## Comparing crystals that contain platinum by density and elastic constant C12

Using r2SCAN in GPAW, we calculated the density and elastic constant C12 of 19 crystals that contain platinum, and the results are collected in the table below.

| crystal | density (g/cm³) | C12 (GPa) |
|---|---|---|
| MnPt3 (Cu3Au type) | 17.6 | 179.8 |
| ScPtSb (half-Heusler) | 9.4 | 89.2 |
| PtSn2 (fluorite) | 10.5 | 83.0 |
| Li2InPt (F-43m) | 8.4 | 72.4 |
| PtTe2 (Pa-3) | 10.2 | 79.2 |
| Rb2PtI6 (Fm-3m) | 5.1 | 9.5 |
| Cs2PtCl6 (Fm-3m) | 4.1 | 9.1 |
| LiMgPtSn (F-43m) | 8.5 | 82.2 |
| LiCdPtSn (F-43m) | 10.2 | 89.4 |
| LiGa2Pt (Heusler) | 9.9 | 108.5 |
| Nb3Pt (Pm-3n) | 11.4 | 127.1 |
| AlPt (P2_13) | 12.6 | 143.9 |
| PtS (rock salt) | 11.9 | 107.2 |
| NaPt2 (cubic Laves) | 12.9 | 95.9 |
| PtSe (rock salt) | 12.6 | 73.5 |
| LiPt (CsCl type) | 13.2 | 104.6 |
| LaPt2 (cubic Laves) | 14.6 | 120.8 |
| AuPt3 (Cu3Au type) | 20.3 | 210.6 |
| YPtBi (half-Heusler) | 10.9 | 66.4 |

No crystal in the table has an elastic constant C12 above that of AuPt3, which comes to 210.6 GPa, and none falls below that of Cs2PtCl6, at 9.1 GPa. A higher density tends to go with a higher elastic constant C12 in this table. One pair that breaks the pattern is PtSe and LiGa2Pt. Although PtSe has a higher density (12.6 g/cm³, compared with 9.9 g/cm³ for LiGa2Pt), its elastic constant C12 is lower (73.5 GPa, compared with 108.5 GPa). The same thing happens with YPtBi and ScPtSb, whose densities are 10.9 g/cm³ and 9.4 g/cm³ respectively. Despite the higher density, YPtBi ends up with an elastic constant C12 of 66.4 GPa, which is lower than the 89.2 GPa of ScPtSb.